## Volume per atom and density for crystals that contain carbon

For 15 crystals that contain carbon, the volume per atom and density were calculated in VASP 6.6.1 with r2SCAN. The results are tabulated here. Unlike the other columns, the mean atomic mass follows directly from the formula.

```
crystal,structure,mean atomic mass (u),volume per atom (Å³),density (g/cm³)
TaNb5C6,R32,59.80,13.148,7.6
Lu2MgC2,P-3m1,79.65,15.117,8.7
TiWC2,Pmm2,63.93,10.656,10.0
ZrHf5CN5,Cm,88.81,11.745,12.6
Ta2NbC3,C2/m,81.81,11.185,12.1
Ti3Al2Mo3C4,P-3m1,44.45,12.520,5.9
Si6GeSn2PbC6,Pm,47.36,14.949,5.3
Hf4NbC3N2,Imm2,87.09,11.853,12.2
TaMoCN,R-3m,75.73,10.772,11.7
CrW2CN2,Amm2,76.62,9.623,13.2
SiC,WC type,20.05,8.970,3.7
HfNb5CN5,P3m1,60.42,11.013,9.1
Hf3Nb5C2N6,Amm2,69.25,11.241,10.2
TiTaMoC3,P3m1,60.13,10.567,9.4
Hf6GeSnC6,R3m,95.31,17.020,9.3
```

CrW2CN2 has the highest density in the table (13.2 g/cm³), and SiC has the lowest density (3.7 g/cm³). A higher density mostly goes with a higher mean atomic mass in this table. CrW2CN2 runs against this: its density is higher than that of Hf6GeSnC6 (13.2 g/cm³ against 9.3 g/cm³), yet its mean atomic mass is lower (76.62 u against 95.31 u). The heavier atoms of Hf6GeSnC6 are outweighed by the room they take up, 17.020 Å³ per atom against 9.623 Å³ for CrW2CN2. That is why Hf6GeSnC6 is less dense. TiTaMoC3 (9.4 g/cm³) and Hf6GeSnC6 (9.3 g/cm³) match in density. Their mean atomic mass differs: 60.13 u for TiTaMoC3, 95.31 u for Hf6GeSnC6. Mean density: 11.5 g/cm³ for the 6 crystals that contain nitrogen, 8.0 g/cm³ for the rest.